**Crystals of space group Immm, calculated transverse speed of sound, Poisson's ratio, density and bulk modulus**

Below are 7 crystals of space group Immm with their transverse speed of sound, Poisson's ratio, density and bulk modulus. All values were calculated with PET-OMat-S using UPET 0.3.1.

\begin{tabular}{lrrrr}
\hline
crystal & transverse speed of sound (km/s) & Poisson's ratio & density (g/cm³) & bulk modulus (GPa) \\
\hline
CoPt2Si6 & 2.0 & 0.406 & 7.568 & 154 \\
Mg5Cd2Se7 & 2.7 & 0.248 & 4.896 & 61 \\
Al3CoNiRh & 2.8 & 0.362 & 6.685 & 170 \\
Mn3Fe6SiGe2 & 3.6 & 0.313 & 8.267 & 254 \\
Zr3Hf2N5 & 3.7 & 0.270 & 9.741 & 242 \\
Ta4VC5 & 3.7 & 0.259 & 12.757 & 306 \\
CaMg3H8 & 3.8 & 0.298 & 1.456 & 44 \\
\hline
\end{tabular}

Bulk modulus and density tend to rise together in this table. Compare Al3CoNiRh with CoPt2Si6: bulk modulus 170 GPa against 154 GPa, density 6.685 g/cm³ against 7.568 g/cm³. The bulk modulus of Al3CoNiRh is higher, yet its density is lower. Of all entries, Ta4VC5 has the highest density, at 12.757 g/cm³, and CaMg3H8 the lowest, at 1.456 g/cm³.